Calculations with PBEsol in VASP 6.6.1 supplied the formation energy, mean nearest-neighbour distance and density of the 11 crystals that contain selenium shown in the table.

```
crystal,formation energy (eV/atom),mean nearest-neighbour distance (Å),density (g/cm³)
Cd2Ge2Te3Se (Pmmm),-0.19,2.8962,6.8
HfTi2Pb3Se9 (Cmmm),-0.65,2.5859,6.9
Cd4HgTeSe4 (Cm),-0.44,2.6531,6.2
GaIn2Cu3Se3S3 (P31m),-0.39,2.3533,5.2
Sb2As2Te4SeS (Imm2),0.05,2.8821,6.4
K2ZrWSe6 (P4/mmm),-0.70,2.7262,5.2
Ge4Te2SeS (C2/m),-0.15,2.7801,6.0
CaPb3Se4 (Pm-3m),-0.91,3.0291,7.3
HfSnSe4 (R-3m),-0.62,2.7602,7.1
RbGdSe2 (R-3m),-1.75,3.0169,5.5
Ga2Se3 (P6_122),-0.53,2.3898,5.1
```

The formation energy is highest for Sb2As2Te4SeS, with 0.05 eV/atom, and lowest for RbGdSe2, with -1.75 eV/atom. The table shows no clear relation between the mean nearest-neighbour distance and the formation energy.